The following table holds mean nearest-neighbour distance and work function of 10 films with (100) faces that contain silicon, as computed with PBEsol in VASP.

| crystal | crystal structure | film | mean nearest-neighbour distance (Å) | work function (eV) |
|---|---|---|---|---|
| NiRuSi2(100) | P2_1 | 9.1 Å | 2.3351 | 4.555 |
| W5Si5Ge3C2(100) | – | 8 Å, C at the surface | 2.3780 | 4.777 |
| NbWSi4(100) | C2/m | 12.0 Å | 2.5665 | 4.301 |
| BaIn2SiGe(100) | I4mm | 4.6 Å | 2.8176 | 3.643 |
| CoNiSi4(100) | – | 8 Å, Co at the surface | 2.2942 | 5.025 |
| TiSiGe(100) | Fdd2 | 3.7 Å | 2.4855 | 3.984 |
| NiPtSi2(100) | Pmn2_1 | 5.2 Å | 2.2885 | 4.766 |
| CoNiIrSi6(100) | I4mm | 3.8 Å | 2.3002 | 4.663 |
| NiPtSiGe(100) | Pmn2_1 | 7.1 Å | 2.3320 | 4.825 |
| ZrCuSiAs(100) | P4/nmm | 7.3 Å | 2.4809 | 4.596 |

- The mean nearest-neighbour distance is largest for BaIn2SiGe(100) (2.8176 Å) and smallest for NiPtSi2(100) (2.2885 Å).
- We see a general tendency for a larger mean nearest-neighbour distance to go with a smaller work function.
- W5Si5Ge3C2(100) and CoNiIrSi6(100) do not fit the tendency. With the larger mean nearest-neighbour distance (2.3780 Å against 2.3002 Å), W5Si5Ge3C2(100) still has the larger work function (4.777 eV against 4.663 eV).